Below are the band gap and electron affinity of 14 films with (110) faces, all calculated with PBE using VASP. I took the structures from an earlier relaxation with PBEsol.

| crystal | crystal structure | film | band gap (eV) | electron affinity (eV) |
|---|---|---|---|---|
| SrF2(110) | fluorite | 14.3 Å | 5.5 | 0.924 |
| BaSrF4(110) | – | 8 Å, Ba at the surface | 5.3 | 0.768 |
| CsBr(110) | CsCl type | 15.0 Å | 4.0 | 1.188 |
| ZnS(110) | zinc blende | 3.8 Å | 2.9 | 3.166 |
| AlN(110) | zinc blende | 9.3 Å | 2.6 | 3.075 |
| C(110) | diamond | 10.1 Å, H-capped | 2.1 | 1.007 |
| GaInP2(110) | I-42d | 4.0 Å | 1.8 | 3.673 |
| GaN(110) | zinc blende | 9.6 Å | 1.6 | 4.168 |
| ScAlGaN3(110) | I4mm | 8.6 Å | 1.6 | 2.514 |
| Sn(110) | diamond | 4.6 Å, H-capped | 1.4 | 3.490 |
| InP(110) | zinc blende | 10.4 Å | 1.1 | 4.094 |
| InCuSe2(110) | I-42d | 8.2 Å | 0.7 | 4.308 |
| InAs(110) | zinc blende | 10.8 Å | 0.7 | 4.161 |
| BAs(110) | zinc blende | 6.7 Å | 0.4 | 4.804 |

Crystals with a larger electron affinity mostly have a smaller band gap. The tendency does not hold for ZnS(110) and C(110). With 3.166 eV against 1.007 eV, ZnS(110) has the larger electron affinity, but its band gap, 2.9 eV, is larger than that of C(110), 2.1 eV. I found a further exception in GaN(110) and InP(110). The electron affinity of GaN(110) is larger (4.168 eV versus 4.094 eV for InP(110)), but its band gap is larger than that of InP(110) (1.6 eV versus 1.1 eV). Averaged over the 4 crystals that contain indium, the band gap is 1.1 eV. For the rest it is 2.7 eV.